# Table of mean nearest-neighbour distance and density for crystals that contain aluminium

The mean nearest-neighbour distance and density given here for 10 crystals that contain aluminium are results of PET-OMat-S+D3(BJ) calculations run in UPET. The mean atomic mass column is derived from the formula, not from the calculations.

| crystal | structure | mean nearest-neighbour distance (Å) | mean atomic mass (u) | density (g/cm³) |
|---|---|---|---|---|
| TaAlO4 | P-4m2 | 1.9111 | 45.3 | 7.6 |
| ZrAl2PbO6 | P4/mmm | 1.9904 | 44.8 | 7.3 |
| AlTlSbP | P3m1 | 2.5022 | 96.0 | 5.6 |
| AlGa2N3 | I-4m2 | 1.9232 | 34.7 | 5.2 |
| Al2GaSbAs2 | Imm2 | 2.4861 | 65.9 | 4.4 |
| Al3InAs4 | P-43m | 2.4841 | 61.9 | 4.3 |
| Al3As2N | P3m1 | 2.1724 | 40.8 | 3.7 |
| AlB5N6 | P31m | 1.5874 | 13.8 | 3.5 |
| Al2Ga3P5 | R3m | 2.3574 | 41.8 | 3.4 |
| AlPO4 | P3_121 | 1.5729 | 20.3 | 2.6 |

The values of mean nearest-neighbour distance span from 2.5022 Å for AlTlSbP down to 1.5729 Å for AlPO4. Crystals with a larger mean nearest-neighbour distance tend to have a higher mean atomic mass. The tendency does not hold for Al3As2N and TaAlO4. Although Al3As2N has a larger mean nearest-neighbour distance, 2.1724 Å against 1.9111 Å, its mean atomic mass of 40.8 u is lower than the 45.3 u of TaAlO4. With a mean nearest-neighbour distance of 2.5022 Å, AlTlSbP is close to Al3InAs4 at 2.4841 Å. The mean atomic mass of AlTlSbP, 96.0 u, differs clearly from the 61.9 u of Al3InAs4.